We calculated the formation energy and minimum direct gap of 10 crystals of space group Cm with PBEsol, using VASP. The results are listed below. Mean atomic masses need no calculation of the kind above. They are read off the chemical formula.

```
crystal	formation energy (eV/atom)	mean atomic mass (u)	minimum direct gap (eV)
Al5In3Sb8	-0.09	90.84	0.70
AlGa4BP6	-0.32	41.88	0.52
ScGa2BN4	-0.74	31.41	2.19
ZrHfPb2Se6	-0.80	115.79	1.36
ScAl4Ga3N8	-1.17	29.63	3.07
Mg2SeS	-1.31	39.91	2.75
YSc4In2N7	-1.38	42.60	0.84
YSc3Al2N6	-1.62	30.15	2.50
Zn6Al3GaO12	-2.03	33.41	1.48
Zr3GeO8	-3.02	39.52	3.91
```

The minimum direct gap is largest for Zr3GeO8, at 3.91 eV, and smallest for AlGa4BP6, at 0.52 eV. Compared pair by pair, the crystal whose minimum direct gap is larger usually has the lower mean atomic mass. ZrHfPb2Se6 and AlGa4BP6 go against this tendency. ZrHfPb2Se6 has the larger minimum direct gap (1.36 eV against 0.52 eV), yet its mean atomic mass is higher: 115.79 u against 41.88 u.